### Density of states near the Fermi level and work function of films with (11-20) faces

Calculated values of the density of states near the Fermi level and work function for 10 films with (11-20) faces are collected in the table. The calculations used PBE in CP2K. Before these calculations, the structures had been relaxed with another method, LDA.

```
crystal,crystal structure,film,DOS within 0.2 eV of the Fermi level (states/eV per atom),work function (eV)
NbW2CN2(11-20),P-6m2,7.2 Å,0.46,4.6
Al6NiRu(11-20),P-6m2,10.4 Å,0.31,4.7
NbAlN2(11-20),R-3m,8.6 Å,0.20,3.6
VBC(11-20),P-6m2,5.5 Å,0.57,5.0
ZnCu3(11-20),R-3m,6.4 Å,0.38,4.4
TaNbN2(11-20),P-6m2,4.4 Å,0.89,4.1
RuWN2(11-20),P3m1,5.6 Å,0.65,4.3
CoPdO2(11-20),R-3m,5.6 Å,0.62,4.6
CrCuSe2(11-20),R3m,5.5 Å,0.41,4.8
Hf3TiC4(11-20),R-3m,8.0 Å,0.40,3.7
```

For the density of states near the Fermi level, the extremes are TaNbN2(11-20) at 0.89 states/eV per atom and NbAlN2(11-20) at 0.20 states/eV per atom. Comparing the work function with the density of states near the Fermi level does not reveal any clear pattern here.